Calculations with vdW-DF in SIESTA yield the mean nearest-neighbour distance and effective electron mass of 8 crystals of three elements, which the table collects. The mean atomic mass is not a result of the calculations but follows directly from the formula.

| crystal | mean atomic mass (u) | mean nearest-neighbour distance (Å) | electron mass (mₑ) |
|---|---|---|---|
| ZnSiN2 (R3m) | 30 | 1.81 | 0.215 |
| Ge2SnO6 (C2) | 40 | 1.83 | 0.416 |
| Ge2N2O (Cmc2_1) | 38 | 1.85 | 0.333 |
| CsReO4 (I4_1/amd) | 64 | 1.99 | 2.268 |
| ZrPb2O4 (I4/mmm) | 81 | 2.21 | 0.417 |
| CaSnO3 (cubic perovskite) | 41 | 2.24 | 0.152 |
| LaAuSe2 (Pnnm) | 123 | 2.69 | 0.523 |
| HgGe2Br6 (P-3m1) | 92 | 2.90 | 0.654 |

The effective electron mass and the mean atomic mass mostly rise together: crystals with a larger effective electron mass usually show a higher mean atomic mass. Ge2N2O and CaSnO3 depart from this pattern. The effective electron mass is larger for Ge2N2O (0.333 mₑ) than for CaSnO3 (0.152 mₑ), yet the mean atomic mass of Ge2N2O, at 38 u, is lower than the 41 u found for CaSnO3. The effective electron mass ranges from 0.152 mₑ for CaSnO3 to 2.268 mₑ for CsReO4. Similar effective electron masses, 0.416 mₑ and 0.417 mₑ, go with clearly different mean atomic masses in Ge2SnO6 and ZrPb2O4: 40 u and 81 u.